**Calculated mean nearest-neighbour distance, minimum direct gap, Debye temperature and bulk modulus of crystals of three elements**

The mean nearest-neighbour distance, minimum direct gap, Debye temperature and bulk modulus listed here for 11 crystals of three elements are calculated values (PBEsol, VASP 6.6.1).

\begin{tabular}{lrrrrr}
\hline
crystal & structure & mean nearest-neighbour distance (Å) & minimum direct gap (eV) & elastic Debye temperature (K) & bulk modulus (GPa) \\
\hline
Zr2HfO6 & C2 & 1.945 & 4.7 & 195.54 & 31.9 \\
Rb2PtH6 & Fm-3m & 1.950 & 3.9 & 175.73 & 16.1 \\
TaGaO4 & I4\_1/amd & 1.845 & 3.7 & 492.29 & 248.4 \\
Al6PN5 & P31m & 1.931 & 3.1 & 811.83 & 172.2 \\
Mg3SeS2 & Imm2 & 2.465 & 2.8 & 304.69 & 54.7 \\
Y2AlN3 & P-3m1 & 2.281 & 1.4 & 600.89 & 186.1 \\
MgSiP2 & I-42d & 2.322 & 1.1 & 453.22 & 75.7 \\
Ce2TiO6 & P-3m1 & 2.158 & 1.1 & 515.25 & 201.6 \\
AuIrSe2 & R-3m & 2.428 & 1.1 & 201.16 & 108.6 \\
Al3InSb4 & R3m & 2.684 & 0.8 & 253.43 & 50.7 \\
RbMnSb & P4/nmm & 3.000 & 0.7 & 178.27 & 20.4 \\
\hline
\end{tabular}

- The bulk modulus is highest for TaGaO4 (248.4 GPa) and lowest for Rb2PtH6 (16.1 GPa).
- On the whole, the bulk modulus is higher for crystals whose Debye temperature is higher.
- The tendency fails for Al6PN5 compared with TaGaO4. Its Debye temperature is higher (811.83 K against 492.29 K), but its bulk modulus is lower (172.2 GPa against 248.4 GPa).
- Compared with AuIrSe2, Mg3SeS2 too combines a higher Debye temperature (304.69 K against 201.16 K) with a lower bulk modulus (54.7 GPa against 108.6 GPa).
- The 3 crystals that contain oxygen have a mean bulk modulus of 160.6 GPa, the others one of 85.6 GPa.